We calculated the density of states near the Fermi level and mean nearest-neighbour distance of 9 films with (100) faces with PBEsol in VASP 6.6.1, and the table collects the results.

| crystal | crystal structure | film | DOS within 0.2 eV of the Fermi level (states/eV per atom) | mean nearest-neighbour distance (Å) |
|---|---|---|---|---|
| Pt2SiGe(100) | – | 10 Å, Ge at the surface | 0.20 | 2.448 |
| NiPdGe2(100) | Pmn2_1 | 5.3 Å | 0.45 | 2.354 |
| Ta2Pt6Si3Ge(100) | – | 7 Å, Ta at the surface | 0.45 | 2.478 |
| YNi2B2C(100) | I4/mmm | 5.3 Å | 0.51 | 1.819 |
| ZrTiSi2(100) | – | 7 Å, Ti at the surface | 0.61 | 2.488 |
| CoNiB2(100) | Pmn2_1 | 4.5 Å | 0.63 | 1.915 |
| OsO2(100) | rutile | 4.5 Å | 0.89 | 1.918 |
| KNi2Se2(100) | I4/mmm | 5.8 Å | 1.18 | 2.473 |
| PtRu3(100) | Imm2 | 4.1 Å | 1.58 | 2.469 |

The density of states near the Fermi level does not follow the mean nearest-neighbour distance in any clear way here. The largest mean nearest-neighbour distance belongs to ZrTiSi2(100), at 2.488 Å. The smallest belongs to YNi2B2C(100), at 1.819 Å. With mean nearest-neighbour distances of 2.488 Å and 2.469 Å, ZrTiSi2(100) and PtRu3(100) are almost equal in this respect. Their densities of states near the Fermi level, 0.61 states/eV per atom and 1.58 states/eV per atom, are not.